Tabulated are calculated minimum direct gap and formation energy (PBEsol, VASP) for 17 crystals that contain titanium.

```
crystal      structure  minimum direct gap (eV)  formation energy (eV/atom)
TiSi3O8            P-4                      4.5                      −2.909
Zr2TiSiO8        I-4m2                      3.6                      −3.257
MgTiO3            C2/c                      3.5                      −2.991
Ba6TiSiO10       I-42m                      2.9                      −2.958
ZrHf2TiO8         Amm2                      2.9                      −3.443
SrSc2TiO6       Pmc2_1                      2.4                      −3.247
Cs4TiSnCl12     P4/mmm                      2.3                      −1.757
BaMgHfTiO6        Pmmm                      2.3                      −2.991
BaCaTi2O6         Cmcm                      1.9                      −3.230
HfTiSn2O6        Fm-3m                      1.7                      −2.422
TiPb3O5         I4/mcm                      1.6                      −1.741
HfTiSn2O6         Pmm2                      1.5                      −2.489
HfTiSiGeO8        Imm2                      1.4                      −2.770
ZrTiPb2O6       P2_1/c                      1.3                      −2.474
Ti2GaCuO6           R3                      1.0                      −2.381
TiSiC2              Cm                      0.8                      −0.081
K2CaTiO4          Pmm2                      0.7                      −2.321
```

A higher formation energy tends to go with a smaller minimum direct gap. One departure: Cs4TiSnCl12 exceeds HfTiSiGeO8 in formation energy (−1.757 eV/atom against −2.770 eV/atom), while its minimum direct gap of 2.3 eV is larger than the 1.4 eV of HfTiSiGeO8. The trend also fails for TiSi3O8 versus SrSc2TiO6, where the higher formation energy of TiSi3O8 (−2.909 eV/atom vs. −3.247 eV/atom) is accompanied by a larger minimum direct gap (4.5 eV vs. 2.4 eV).